**Table of calculated band gap and lattice parameter a for crystals with the cubic perovskite structure**

The table below lists the band gap and lattice parameter a of 8 crystals with the cubic perovskite structure, calculated at the rev-vdW-DF2 level with CP2K.

```
crystal	band gap (eV)	a (Å)
CsGeI3	0.6	5.9664
CsGeBr3	0.7	5.5605
CsGeCl3	1.0	5.2942
SrZrO3	3.3	4.1691
SrHfO3	3.8	4.1092
BaTaO3	0.0	4.0984
SrTiO3	1.8	3.9273
CaGeO3	0.2	3.7896
```

Of all entries, SrHfO3 shows the largest band gap, 3.8 eV, and BaTaO3 the smallest, 0.0 eV. Within this table, the lattice parameter a and the band gap show no clear relation to each other. The lattice parameter a of SrZrO3 (4.1691 Å) is close to that of BaTaO3 (4.0984 Å), yet the two differ markedly in band gap, with 3.3 eV against 0.0 eV.